Values of maximum shift of a host atom and outward shift of the neighbours in a set of point defects in crystals that contain zinc

We calculated the maximum shift of a host atom and outward shift of the neighbours of 10 point defects in crystals that contain zinc with Stillinger-Weber, using LAMMPS, and list them in the following table.

```
crystal    crystal structure                                                                 defect  max. shift of a host atom (Å)  mean outward shift of neighbours (Å)
ZnHgTeS                 P3m1                                           Hg vacancy, cell of 35 atoms                           0.07                                   0.0
Zn4TeSe3               P-43m                                    Se-on-Te antisite, cell of 32 atoms                           0.13                                  -0.1
HgZnTe2               P6_3mc                                    Zn-on-Hg antisite, cell of 32 atoms                           0.13                                  -0.1
Zn3Hg2Se5                R3m                      Zn-on-Hg antisite (site 2 of 2), cell of 30 atoms                           0.15                                  -0.1
Zn4CdTeS4                R3m                       Te-on-S antisite (site 4 of 4), cell of 30 atoms                           0.21                                   0.2
ZnS                    I-4m2  Zn vacancy, −1.5% biaxial strain in the (001) plane, cell of 31 atoms                           0.32                                  -0.3
Zn6Se5S                 P3m1                             Zn vacancy (site 3 of 6), cell of 47 atoms                           0.33                                  -0.2
Zn4CdS5                  R3m                             Zn vacancy (site 4 of 4), cell of 29 atoms                           0.34                                  -0.3
ZnHg2S3                 P3m1                             Hg vacancy (site 1 of 2), cell of 23 atoms                           0.48                                  -0.3
ZnCdTe2                P-4m2                                           Cd vacancy, cell of 31 atoms                           0.54                                  -0.5
```

The Te-on-S antisite in Zn4CdTeS4 has the largest outward shift of the neighbours (0.2 Å) and the Cd vacancy in ZnCdTe2 the smallest outward shift of the neighbours (-0.5 Å). The maximum shift of a host atom is usually smaller where the outward shift of the neighbours is larger. Exceptions exist. One is the Te-on-S antisite in Zn4CdTeS4, whose outward shift of the neighbours of 0.2 Å is larger than the -0.1 Å of the Se-on-Te antisite in Zn4TeSe3, while its maximum shift of a host atom of 0.21 Å is larger than the 0.13 Å of the Se-on-Te antisite in Zn4TeSe3.